## Computed lattice parameter a and band gap of selected crystals with the wurtzite structure

The lattice parameter a and band gap of 17 crystals with the wurtzite structure are given in the table below. None of these values is measured: each was calculated with PW91 in GPAW 26.7.0.

<table>
<tr><th>crystal</th><th>a (Å)</th><th>band gap (eV)</th></tr>
<tr><td>HgTe</td><td>4.69</td><td>0.000</td></tr>
<tr><td>MgTe</td><td>4.60</td><td>2.401</td></tr>
<tr><td>AlSb</td><td>4.38</td><td>0.973</td></tr>
<tr><td>GeSn</td><td>4.37</td><td>0.000</td></tr>
<tr><td>ZnTe</td><td>4.35</td><td>1.116</td></tr>
<tr><td>HgS</td><td>4.25</td><td>0.000</td></tr>
<tr><td>MgS</td><td>4.05</td><td>3.387</td></tr>
<tr><td>AlAs</td><td>4.04</td><td>1.690</td></tr>
<tr><td>ZnSe</td><td>4.04</td><td>1.182</td></tr>
<tr><td>SiGe</td><td>3.95</td><td>0.372</td></tr>
<tr><td>AlP</td><td>3.89</td><td>1.971</td></tr>
<tr><td>ZnS</td><td>3.84</td><td>2.058</td></tr>
<tr><td>PtSi</td><td>3.64</td><td>0.000</td></tr>
<tr><td>InN</td><td>3.57</td><td>0.000</td></tr>
<tr><td>BAs</td><td>3.39</td><td>1.168</td></tr>
<tr><td>MgO</td><td>3.31</td><td>3.465</td></tr>
<tr><td>BP</td><td>3.20</td><td>1.115</td></tr>
</table>

The lattice parameter a ranges from 3.20 Å for BP up to 4.69 Å for HgTe. The band gap and the lattice parameter a do not appear to be related in any obvious way here.